Calculations with PBE in VASP gave the maximum zone-centre phonon frequency without LO shift and mean nearest-neighbour distance of 11 crystals that contain copper. The table below shows the results.

<table>
<tr><th>crystal</th><th>max. phonon at Γ, no LO shift (cm⁻¹)</th><th>mean nearest-neighbour distance (Å)</th></tr>
<tr><td>Cu4Br3Cl (Pm-3m)</td><td>138.93</td><td>2.6730</td></tr>
<tr><td>CuAu (P4/mmm)</td><td>185.06</td><td>2.7400</td></tr>
<tr><td>ZnCu2 (I4/mmm)</td><td>186.41</td><td>2.5438</td></tr>
<tr><td>In3CoCu (P3m1)</td><td>194.09</td><td>2.6577</td></tr>
<tr><td>Al2NiCu (Cm)</td><td>356.14</td><td>2.5065</td></tr>
<tr><td>BaCu2PCl (I4mm)</td><td>393.55</td><td>2.6339</td></tr>
<tr><td>CsCu3S2 (P-3m1)</td><td>414.47</td><td>2.4211</td></tr>
<tr><td>Al5CuS8 (F-43m)</td><td>443.99</td><td>2.3203</td></tr>
<tr><td>AlCuSeS (R3m)</td><td>506.00</td><td>2.2854</td></tr>
<tr><td>InCu3O2 (P2)</td><td>629.48</td><td>1.9423</td></tr>
<tr><td>TaCuO3 (Cmcm)</td><td>810.80</td><td>1.9106</td></tr>
</table>

The mean nearest-neighbour distance ranges from 1.9106 Å for TaCuO3 to 2.7400 Å for CuAu. The table shows a tendency. The larger the mean nearest-neighbour distance, the lower the maximum zone-centre phonon frequency without LO shift, in most cases. The tendency does not hold for CuAu and Cu4Br3Cl. The mean nearest-neighbour distance of CuAu is larger: 2.7400 Å against 2.6730 Å. But its maximum zone-centre phonon frequency without LO shift is higher: 185.06 cm⁻¹ against 138.93 cm⁻¹.